# Computed minimum direct gaps for crystals of space group P3m1 that contain selenium

Listed below are 6 crystals of space group P3m1 that contain selenium together with their minimum direct gaps. These values were obtained from calculations with B3LYP performed in VASP 6.6.1. The atomic positions and cell shapes were taken from an earlier relaxation with PBE. The mean atomic mass required no calculation of the crystal and was obtained from the formula alone.

| crystal | mean atomic mass (u) | minimum direct gap (eV) |
|---|---|---|
| Hg4SeS3 | 122.19 | 0.435 |
| Cd3TeSeS | 95.98 | 1.087 |
| Zn3TeSeS | 72.46 | 1.565 |
| Zn2TeSe | 84.33 | 1.681 |
| MgCdSeS | 61.94 | 2.603 |
| Zn4SeS3 | 54.58 | 2.853 |

Of the crystals in the table, Zn4SeS3 had the largest minimum direct gap, at 2.853 eV, and Hg4SeS3 the smallest, at 0.435 eV. The mean atomic mass and the minimum direct gap tended to move in opposite directions: where the mean atomic mass was higher, the minimum direct gap was usually smaller. This did not hold for Zn2TeSe and Zn3TeSeS. The mean atomic mass of Zn2TeSe, 84.33 u, exceeded that of Zn3TeSeS, 72.46 u, but the minimum direct gap of Zn2TeSe was larger, at 1.681 eV against 1.565 eV.